# Computed maximum atomic spin moment and density of states near the Fermi level of selected crystals of three elements

Using PBE in FLEUR, I worked out the maximum atomic spin moment and density of states near the Fermi level for 13 crystals of three elements, and these calculated values make up the table below. Before these calculations, the structures were relaxed using a different method, PBEsol.

| crystal | structure | max. spin moment of an atom (μB) | DOS within 0.2 eV of the Fermi level (states/eV per atom) |
|---|---|---|---|
| ErRh3C | Pm-3m | 2.64 | 3.872 |
| EuLuCl6 | P-6 | 6.30 | 0.905 |
| Mn2FeCo | Heusler | 2.29 | 0.926 |
| Mn3SnC | Pm-3m | 1.02 | 0.742 |
| Mn5Co4Ni | P4/mmm | 3.11 | 0.820 |
| MgFe2O3 | I4/mmm | 3.54 | 0.345 |
| Co2Ir2Ru | I4/mmm | 1.58 | 1.095 |
| Co2NiPt3 | Cmmm | 1.89 | 1.058 |
| VMoN2 | P4/mmm | 0.55 | 0.797 |
| Co2PdPt | Pmmm | 1.89 | 1.118 |
| Co3Ni3Ru2 | P4mm | 1.21 | 1.537 |
| In2Co3Ni | Amm2 | 1.50 | 1.308 |
| Co3NiSn2 | Amm2 | 0.96 | 1.164 |

Of the crystals in the table, ErRh3C has the highest density of states near the Fermi level (3.872 states/eV per atom) and MgFe2O3 has the lowest density of states near the Fermi level (0.345 states/eV per atom). In this table there is no clear relationship between the density of states near the Fermi level and the maximum atomic spin moment.